Calculations with r2SCAN, performed in GPAW, yield the formation energy and minimum direct gap of the 10 crystals of four elements listed below.

```
crystal,formation energy (eV/atom),minimum direct gap (eV)
Al3GaSb2As2 (Pm),-0.3886,0.71
Al3BP2N2 (P-4m2),-0.8669,0.83
Mg3Zn3Te5Se (P3m1),-0.8167,1.46
MgZnCd2Te4 (Pm),-0.6729,1.49
Zn2Ge2N3Cl3 (R3),-0.3635,1.67
Al5InAs5P (Cm),-0.5981,1.88
NbVBi2O8 (I-4m2),-2.1416,2.98
BaCaHf2O6 (Pmm2),-3.5703,4.46
YScTa2O8 (P2),-3.5039,4.71
K2LiLuCl6 (R-3m),-2.3551,5.74
```

The largest minimum direct gap in the table belongs to K2LiLuCl6, with 5.74 eV, and the smallest to Al3GaSb2As2, with 0.71 eV. The minimum direct gap and the formation energy tend to move in opposite directions across the table. An exception is Zn2Ge2N3Cl3 compared with Al3BP2N2. Although Zn2Ge2N3Cl3 has the larger minimum direct gap, 1.67 eV against 0.83 eV, its formation energy of -0.3635 eV/atom is higher than the -0.8669 eV/atom of Al3BP2N2. A mean minimum direct gap of 4.05 eV is found for the 3 crystals that contain oxygen, and one of 1.97 eV for the rest.